**Results for crystals that contain carbon: band gaps**

The table lists 8 crystals that contain carbon with their band gaps. We calculated these values with HSE06, using Quantum ESPRESSO. The geometries come from an earlier relaxation with r2SCAN. The mean atomic mass is not a computed result. It follows directly from the chemical formula.

```
crystal  structure  mean atomic mass (u)  band gap (eV)
Sc2C3N6       C2/m                 19.09            2.9
TiSi4C5        R3m                 22.03            1.8
Y2C3N6        C2/m                 27.08            3.5
ZrSi3C4       Amm2                 27.94            1.8
Sc3C2F       P-3m1                 29.65            1.2
Sc3C2Cl      P-3m1                 32.39            1.3
Sc3C2Br      P-3m1                 39.80            1.3
Sc3C2I       P-3m1                 47.63            1.0
```

In most cases, the crystals with a higher mean atomic mass have a smaller band gap. The trend does not hold for Sc3C2Br and Sc3C2F. Sc3C2Br has a mean atomic mass of 39.80 u, which is higher than the 29.65 u of Sc3C2F. Its band gap of 1.3 eV is still larger than the 1.2 eV of Sc3C2F. Along the series Sc3C2F 1.2 eV, Sc3C2Cl 1.3 eV, Sc3C2Br 1.3 eV, Sc3C2I 1.0 eV, one element moves down its group. The band gap does not change in one direction throughout. For the 5 crystals that contain scandium, the band gap averages 1.5 eV. For the others, it averages 2.4 eV. At 3.5 eV, Y2C3N6 shows the largest band gap of the set. Sc3C2I shows the smallest, with 1.0 eV.